**Calculated effective electron mass, minimum optical phonon frequency and minimum direct gap, crystals of space group I-4m2**

Here we collect effective electron mass, minimum optical phonon frequency and minimum direct gap of 15 crystals of space group I-4m2, each value calculated with PBE using the unnamed code.

```
crystal     electron mass (mₑ)  min. optical phonon at Γ (cm⁻¹)  minimum direct gap (eV)
KScF4                    2.388                           -126.7                    6.126
KInF4                    0.742                           -124.2                    4.021
HfSi2GeO8                0.360                            -83.1                    1.309
NaGaF4                   0.619                            -63.2                    4.655
Y2ScInN4                 0.318                            -60.4                    0.845
ZnPb2Se2S                0.544                            -36.5                    1.019
CsGaF4                   0.622                            -28.5                    5.616
Cd2PbSe2S                0.274                             25.1                    1.097
Al5BiSb4                 0.056                             41.7                    0.862
ZnCd2Se2S                0.082                             48.9                    0.765
AlGa4As5                 0.030                             58.4                    0.451
Zn3TeS2                  0.126                             60.2                    1.069
LuNbSiGeO8               2.528                            111.7                    3.043
Si4SnC5                  0.301                            139.0                    1.232
HfSi2SnO8                0.415                            142.3                    2.623
```

We see a general tendency for a larger effective electron mass to go with a larger minimum direct gap. Y2ScInN4 and Zn3TeS2 do not fit the tendency. With the larger effective electron mass (0.318 mₑ against 0.126 mₑ), Y2ScInN4 still has the smaller minimum direct gap (0.845 eV against 1.069 eV). For the effective electron mass, LuNbSiGeO8 leads the table with 2.528 mₑ, and AlGa4As5 comes last with 0.030 mₑ.

The table lists imaginary frequencies as negative numbers. Where one appears, the structure is not stable in this form.